Table of mean nearest-neighbour distance and density of states near the Fermi level for films that contain tellurium

Below are 6 films that contain tellurium. We calculated their mean nearest-neighbour distance and density of states near the Fermi level with PBE, using GPAW.

```
crystal          crystal structure                    film  mean nearest-neighbour distance (Å)  DOS within 0.2 eV of the Fermi level (states/eV per atom)
InTe(110)                rock salt                   6.7 Å                               3.0823                                                       0.53
MnCrTe2(11-20)                 R3m                   4.4 Å                               2.7061                                                       0.59
ReTe2(001)                    Pa-3                  13.1 Å                               2.6498                                                       0.61
Ti2SiTe6(010)                 C2/m                   5.4 Å                               2.6455                                                       0.89
Pt3Te4S2(10-10)                  –  10 Å, S at the surface                               2.5599                                                       0.62
PtTe(11-20)                   R-3m                   4.0 Å                               2.4948                                                       0.70
```

Ti2SiTe6(010) has the highest density of states near the Fermi level in the table, with 0.89 states/eV per atom. InTe(110) has the lowest density of states near the Fermi level, with 0.53 states/eV per atom. Crystals with a larger mean nearest-neighbour distance tend to have a lower density of states near the Fermi level.

Not all crystals follow it. Ti2SiTe6(010) has a larger mean nearest-neighbour distance than Pt3Te4S2(10-10), 2.6455 Å versus 2.5599 Å. Its density of states near the Fermi level, however, is higher: 0.89 states/eV per atom versus 0.62 states/eV per atom. ReTe2(001) and Ti2SiTe6(010) have almost the same mean nearest-neighbour distance, 2.6498 Å and 2.6455 Å. Their density of states near the Fermi level differs clearly: 0.61 states/eV per atom for ReTe2(001), 0.89 states/eV per atom for Ti2SiTe6(010).